Each of the 13 crystals of two elements below appears with its elastic constant C12, elastic constant C44 and Young's modulus. The values come from calculations with rVV10 in Quantum ESPRESSO.

| crystal | C12 (GPa) | C44 (GPa) | Young's modulus (GPa) |
|---|---|---|---|
| BN (R3m) | 181.85 | 6 | 230 |
| InN (rock salt) | 106.41 | 114 | 229 |
| AlRh (CsCl type) | 142.22 | 106 | 228 |
| AlN (P-6m2) | 239.24 | 23 | 124 |
| ZrSi (rock salt) | 35.36 | 23 | 122 |
| MoS2 (P6_3/mmc) | 54.56 | 14 | 90 |
| MoSe2 (P6_3/mmc) | 41.22 | 14 | 78 |
| Li3Sb (Fm-3m) | 25.35 | 46 | 59 |
| LaIn (CsCl type) | 45.11 | 37 | 54 |
| LaMg (CsCl type) | 30.16 | 37 | 54 |
| MgS (zinc blende) | 50.26 | 30 | 54 |
| GaP (P6_3/mmc) | 82.46 | 2 | 47 |
| CdS (zinc blende) | 50.73 | 24 | 43 |

Knowing the elastic constant C12 of a crystal here tells little about its elastic constant C44. The elastic constant C44 ranges from 2 GPa for GaP to 114 GPa for InN.